## Density, longitudinal speed of sound and shear modulus for a set of crystals that contain silver

This table gives the density, longitudinal speed of sound and shear modulus of 8 crystals that contain silver, as obtained from PET-OMAD-S calculations carried out in UPET.

<table>
<tr><th>crystal</th><th>structure</th><th>density (g/cm³)</th><th>longitudinal speed of sound (km/s)</th><th>shear modulus (GPa)</th></tr>
<tr><td>Zr4Ag4Si5Ge3</td><td>I-42m</td><td>7.09</td><td>5.455</td><td>68.26</td></tr>
<tr><td>TiAgIr2</td><td>P4/mmm</td><td>15.37</td><td>5.126</td><td>121.12</td></tr>
<tr><td>Al2CuAg</td><td>Cm</td><td>6.37</td><td>4.912</td><td>37.10</td></tr>
<tr><td>Cu3AgGe2S6</td><td>P1</td><td>4.69</td><td>4.841</td><td>24.46</td></tr>
<tr><td>Zn7Ag</td><td>P-6m2</td><td>8.30</td><td>4.318</td><td>38.67</td></tr>
<tr><td>Zn3Ag5</td><td>Amm2</td><td>9.82</td><td>3.884</td><td>28.90</td></tr>
<tr><td>Ag3Pt</td><td>Cu3Au type</td><td>13.40</td><td>3.882</td><td>43.10</td></tr>
<tr><td>Rb3AgCl4</td><td>Pm-3m</td><td>3.40</td><td>3.082</td><td>9.53</td></tr>
</table>

In most cases, a higher shear modulus goes together with a higher density. Zr4Ag4Si5Ge3 is an exception to this trend: its shear modulus is higher than that of Zn3Ag5 (68.26 GPa against 28.90 GPa), yet its density is lower (7.09 g/cm³ against 9.82 g/cm³).